**Computed band gaps of crystals that contain aluminium**

For 8 crystals that contain aluminium we calculated the band gaps with optB88-vdW in VASP 6.6.1, and the table collects the results. The geometry of each crystal comes from an earlier relaxation with r2SCAN. The column with the mean atomic mass needs no calculation at all. You can read it off the formula.

| crystal | structure | mean atomic mass (u) | band gap (eV) |
|---|---|---|---|
| AlSb | P4/mmm | 74.4 | 0.000 |
| AlWSe4 | C2/m | 87.8 | 0.000 |
| Hf3Al3C5 | P6_3/mmc | 61.5 | 0.000 |
| Nb4AlN5 | C2/m | 46.9 | 0.000 |
| Al4Cu2AsPSe4 | C222 | 54.7 | 0.909 |
| InAlN2 | Pna2_1 | 42.5 | 1.676 |
| ScAl4GaIn2O12 | P1 | 32.2 | 2.458 |
| Al2O3 | R-3c | 20.4 | 6.451 |

If you sort by band gap, the mean atomic mass tends to drop as you go along. It is a tendency, not a strict rule. Not every pair fits. For Al4Cu2AsPSe4 the band gap is 0.909 eV and for Nb4AlN5 it is 0.000 eV, so Al4Cu2AsPSe4 is ahead there. Its mean atomic mass, however, is higher: 54.7 u for Al4Cu2AsPSe4, 46.9 u for Nb4AlN5.